For 16 crystals that contain hafnium, the minimum direct gaps were computed at the LDA level with GPAW. The results are collected in the table. The calculations were performed on structures previously relaxed at the r2SCAN+D3(BJ) level. No calculation is required for the mean atomic mass, which is determined by the formula.

```
crystal,minimum direct gap (eV),mean atomic mass (u)
ZrHfCl8 (P2),3.39,55.33
HfTiO6 (Pm),2.11,40.29
HfSnS4 (P3m1),1.63,70.91
Zr2HfS6 (P-3m1),1.39,61.48
Hf3Se5S (R3),1.15,106.93
ZrHf4Se10 (P-3m1),1.02,106.33
Zr2HfSe6 (R-3),1.01,92.75
HfSeS (P-3m1),0.92,96.51
Zr3HfS8 (C2/m),0.87,59.05
Zr2Hf3S10 (C2/m),0.86,69.23
HfSn4Se10 (P-3m1),0.80,96.20
HfSeS (P2_1/m),0.76,96.51
Hf2Se3S (Pm),0.61,104.33
Hf2TiS6 (P-3m1),0.47,66.36
ZrHfSe2S2 (Cm),0.44,81.96
HfTiS4 (C2/c),0.44,59.10
```

When the 11 crystals that contain sulfur are taken separately, their mean minimum direct gap is 0.87 eV, against 1.67 eV for all others. The mean atomic mass and the minimum direct gap do not appear to be related in any clear way here.